# Films with (110) faces: minimum direct gap and electron affinity

The table lists minimum direct gap and electron affinity for 10 films with (110) faces, calculated with r2SCAN in GPAW.

<table>
<tr><th>crystal</th><th>crystal structure</th><th>film</th><th>minimum direct gap (eV)</th><th>electron affinity (eV)</th></tr>
<tr><td>HfO2(110)</td><td>I4_1/amd</td><td>5.6 Å</td><td>4.46</td><td>2.52</td></tr>
<tr><td>Si3Sn(110)</td><td>C2/m</td><td>3.9 Å, H-capped</td><td>3.72</td><td>2.69</td></tr>
<tr><td>SnC(110)</td><td>zinc blende</td><td>5.3 Å, H-capped</td><td>2.82</td><td>2.24</td></tr>
<tr><td>AlN(110)</td><td>zinc blende</td><td>4.7 Å</td><td>2.73</td><td>3.22</td></tr>
<tr><td>SiGe(110)</td><td>Imm2</td><td>3.4 Å, H-capped</td><td>2.73</td><td>3.00</td></tr>
<tr><td>Si3Ge(110)</td><td>Pmma</td><td>6.9 Å, H-capped</td><td>2.16</td><td>3.48</td></tr>
<tr><td>AlP(110)</td><td>zinc blende</td><td>7.7 Å</td><td>2.13</td><td>4.22</td></tr>
<tr><td>CuCl(110)</td><td>zinc blende</td><td>7.5 Å</td><td>1.97</td><td>3.44</td></tr>
<tr><td>InSb(110)</td><td>zinc blende</td><td>7.0 Å</td><td>1.06</td><td>4.36</td></tr>
<tr><td>SnSe(110)</td><td>rock salt</td><td>12.6 Å</td><td>0.79</td><td>3.80</td></tr>
</table>

The electron affinity ranges from 2.24 eV for SnC(110) to 4.36 eV for InSb(110). Where the minimum direct gap is larger, the electron affinity is usually smaller. The tendency does not hold for HfO2(110) compared with SnC(110). With minimum direct gap values of 4.46 eV and 2.82 eV, their electron affinities are 2.52 eV and 2.24 eV, so the electron affinity of HfO2(110) is larger.